### Crystals that contain germanium: effective hole mass and volume per atom

For 7 crystals that contain germanium, the effective hole mass and volume per atom were calculated with PBE, using CP2K 2026.2. The results are given in the following table. The mean atomic mass in the table is not a result of the calculations. It follows directly from the chemical formula.

```
crystal     structure  hole mass (mₑ)  mean atomic mass (u)  volume per atom (Å³)
Ge6SnTe6Se         Cm            0.27                 99.93                  28.3
GeSnSeS           R3m            0.26                 75.59                  24.6
MgGeAsP           P-4            0.18                 50.71                  24.3
Zr2HfGeO8         I-4            1.96                 46.80                  11.2
Si3Ge2           R-3m            0.15                 45.90                  21.7
MgTi2GeO6          R3            6.30                 28.87                  11.4
SiGeO4        P-42_1m            1.38                 27.45                   8.9
```

A larger volume per atom mostly goes together with a higher mean atomic mass in this table. Si3Ge2 and Zr2HfGeO8 do not follow the tendency. The volume per atom is 21.7 Å³ for Si3Ge2 and 11.2 Å³ for Zr2HfGeO8, so larger for Si3Ge2, while the mean atomic mass of Si3Ge2 (45.90 u) is lower than that of Zr2HfGeO8 (46.80 u). For the 3 entries that contain oxygen, the mean volume per atom comes to 10.5 Å³. The rest of the table averages 24.7 Å³.